## Calculated ionisation energy, electron affinity and band gap of films with (11-20) faces

For 8 films with (11-20) faces, we worked out the ionisation energy, electron affinity and band gap. The method was PBE, and the program was CP2K. The table shows the values. The structures used here come from an earlier relaxation with PBEsol.

| crystal | crystal structure | film | ionisation energy (eV) | electron affinity (eV) | band gap (eV) |
|---|---|---|---|---|---|
| Ge2TeSe(11-20) | R3m | 4.0 Å | 4.722 | 4.1 | 0.63 |
| Al2SbAs(11-20) | P3m1 | 6.3 Å | 5.155 | 4.6 | 0.54 |
| B3BiSbAs(11-20) | P3m1 | 7.3 Å | 4.572 | 4.3 | 0.30 |
| Hf2AgN3(11-20) | R-3m | 9.8 Å | 4.414 | 2.6 | 1.79 |
| Sc3InN4(11-20) | R-3m | 6.4 Å | 3.982 | 3.0 | 1.00 |
| YScAl2N4(11-20) | R-3m | 6.2 Å | 3.579 | 2.1 | 1.47 |
| AlInS3(11-20) | R3c | 6.3 Å | 5.999 | 4.8 | 1.23 |
| Mg3ZnO4(11-20) | R-3m | 6.0 Å | 4.886 | 3.4 | 1.45 |

In the table, the ionisation energy ranges from 3.579 eV for YScAl2N4(11-20) to 5.999 eV for AlInS3(11-20). So AlInS3(11-20) has the highest ionisation energy and YScAl2N4(11-20) the lowest ionisation energy. The electron affinity and the ionisation energy tend to rise together. A crystal with a larger electron affinity usually has a higher ionisation energy too. B3BiSbAs(11-20) and Mg3ZnO4(11-20) go against this trend. The electron affinity of B3BiSbAs(11-20) is larger (4.3 eV against 3.4 eV). But its ionisation energy is lower (4.572 eV against 4.886 eV). Of the crystals in the table, 3 contain nitrogen. On average, their ionisation energy is 3.992 eV. For the remaining ones it is 5.067 eV.